### Point defects in crystals that contain oxygen: gap between filled and empty levels and maximum atomic spin moment

The following data cover 13 point defects in crystals that contain oxygen. Their gap between filled and empty levels and maximum atomic spin moment were calculated with r2SCAN, using the unnamed code. All crystal structures were relaxed beforehand with PBE.

<table>
<tr><th>crystal</th><th>crystal structure</th><th>defect</th><th>gap between filled and empty levels (eV)</th><th>max. spin moment of an atom (μB)</th></tr>
<tr><td>Al2O3</td><td>C2/m</td><td>8.33% Ge</td><td>0.6</td><td>0.177</td></tr>
<tr><td>PbSbClO2</td><td>Cmcm</td><td>In-doped, cell of 30 atoms</td><td>0.9</td><td>0.193</td></tr>
<tr><td>La4Ti3O12</td><td>R-3</td><td>Hf-doped, cell of 38 atoms</td><td>0.0</td><td>0.275</td></tr>
<tr><td>SiO2</td><td>P1</td><td>B-doped, cell of 24 atoms</td><td>0.5</td><td>0.298</td></tr>
<tr><td>MgZn3O4</td><td>Cm</td><td>Mg vacancy (site 1 of 2), cell of 31 atoms</td><td>0.0</td><td>0.414</td></tr>
<tr><td>Ba4Ti2PtO10</td><td>Cmce</td><td>Nb-doped, cell of 34 atoms</td><td>0.9</td><td>0.420</td></tr>
<tr><td>ZrHfSi2O8</td><td>I-4</td><td>N-doped, cell of 24 atoms</td><td>1.8</td><td>0.543</td></tr>
<tr><td>V2ZnO6</td><td>C2</td><td>Zn-on-V antisite, cell of 36 atoms</td><td>0.6</td><td>0.787</td></tr>
<tr><td>HfO2</td><td>P2_1/c</td><td>W-doped, cell of 24 atoms</td><td>1.6</td><td>0.892</td></tr>
<tr><td>YTaO4</td><td>P2/c</td><td>Ta vacancy, cell of 23 atoms</td><td>0.1</td><td>1.082</td></tr>
<tr><td>TiCoO3</td><td>R-3</td><td>Nb-doped, cell of 40 atoms</td><td>0.3</td><td>2.531</td></tr>
<tr><td>MnO2</td><td>P4_2nm</td><td>H-doped, cell of 36 atoms</td><td>0.2</td><td>2.895</td></tr>
<tr><td>Fe2PbAs2H2O10</td><td>C2/m</td><td>25% Pt</td><td>0.0</td><td>3.865</td></tr>
</table>

The values of maximum atomic spin moment span the interval between Al2O3 with 8.33% Ge, with 0.177 μB, and Fe2PbAs2H2O10 with 25% Pt, with 3.865 μB. There is no evident connection here between gap between filled and empty levels and maximum atomic spin moment.